Table of density of states near the Fermi level and Fermi velocity for crystals that contain copper

Listed here are 6 crystals that contain copper together with their density of states near the Fermi level and Fermi velocity, as calculated in VASP at the MS2 level. Before these calculations, the structures had been relaxed using r2SCAN. The mean atomic mass given for each crystal follows from its formula alone.

```
crystal   structure  DOS within 0.2 eV of the Fermi level (states/eV per atom)  mean Fermi velocity (×10⁵ m/s)  mean atomic mass (u)
CuSbTe2        R-3m                                                      0.332                            8.53                   110
NbAlCuPt      F-43m                                                      0.558                            4.15                    95
TaAlCuPt      F-43m                                                      0.487                            4.72                   117
ZrCu           Cmcm                                                      0.956                            2.43                    77
CuBiTe2        R-3m                                                      0.320                            6.67                   132
TiAlCuPt      F-43m                                                      0.396                            2.84                    83
```

The Fermi velocity ranges from 2.43 ×10⁵ m/s for ZrCu to 8.53 ×10⁵ m/s for CuSbTe2. Crystals with a higher Fermi velocity generally have a higher mean atomic mass as well, though not without exception. CuSbTe2 and TaAlCuPt run against this trend. The Fermi velocity of CuSbTe2 is higher (8.53 ×10⁵ m/s versus 4.72 ×10⁵ m/s), while its mean atomic mass is lower (110 u versus 117 u). Among the 3 crystals that contain platinum, the Fermi velocity averages 3.90 ×10⁵ m/s. Among the remaining crystals it averages 5.88 ×10⁵ m/s.